On the bulk modulus, longitudinal speed of sound and elastic constant C33 of crystals that contain sulfur

In the table that follows, 6 crystals that contain sulfur are listed together with their bulk modulus, longitudinal speed of sound and elastic constant C33. These values were not measured but calculated, with PBE in CP2K.

| crystal | structure | bulk modulus (GPa) | longitudinal speed of sound (km/s) | C33 (GPa) |
|---|---|---|---|---|
| PtS | P4_2/mmc | 131 | 4.234 | 293.02 |
| Ge2SeS | R-3m | 61 | 5.002 | 105.63 |
| Zn2TeS | R3m | 53 | 4.232 | 103.57 |
| Pb7Se3S4 | R-3m | 50 | 3.448 | 76.73 |
| Sn2SeS | R-3m | 50 | 4.124 | 77.52 |
| Pb2SeS | R-3m | 50 | 3.440 | 75.50 |

The longitudinal speed of sound ranged from 3.440 km/s for Pb2SeS to 5.002 km/s for Ge2SeS. The elastic constant C33 and the longitudinal speed of sound went largely together: a higher elastic constant C33 usually came with a higher longitudinal speed of sound. An exception was found in PtS and Ge2SeS. Although the elastic constant C33 was higher for PtS (293.02 GPa) than for Ge2SeS (105.63 GPa), the longitudinal speed of sound of PtS was lower: 4.234 km/s against 5.002 km/s.